Computed estimated Vickers hardness, minimum optical phonon frequency and longitudinal speed of sound for crystals that contain silicon

The table below holds the estimated Vickers hardness, minimum optical phonon frequency and longitudinal speed of sound of 8 crystals that contain silicon. All values were calculated with PET-OMat-S in UPET.

```
crystal	estimated Vickers hardness (GPa)	min. optical phonon at Γ (cm⁻¹)	longitudinal speed of sound (km/s)
Si7Ge3Sn4 (Imm2)	5.53	37.80	5.09
Si5SnC6 (P31m)	24.00	189.48	9.99
Si4GeC5 (P3m1)	26.33	131.09	10.72
SiGe (Pmma)	7.88	101.93	6.10
Si9Sn (R3m)	7.83	55.33	7.17
Si7Ge8C (Cm)	7.90	62.37	6.04
Si7Ge3 (I-4m2)	8.40	76.97	6.85
SiSn (P6_3mc)	5.28	35.87	4.75
```

Where the longitudinal speed of sound is higher, the estimated Vickers hardness is mostly higher too. An exception is Si9Sn: its longitudinal speed of sound is higher than that of Si7Ge8C (7.17 km/s against 6.04 km/s), yet its estimated Vickers hardness is lower (7.83 GPa against 7.90 GPa). The longitudinal speed of sound ranges from 4.75 km/s for SiSn to 10.72 km/s for Si4GeC5. For the 3 crystals that contain carbon, the longitudinal speed of sound averages 8.92 km/s. The remaining crystals average 5.99 km/s.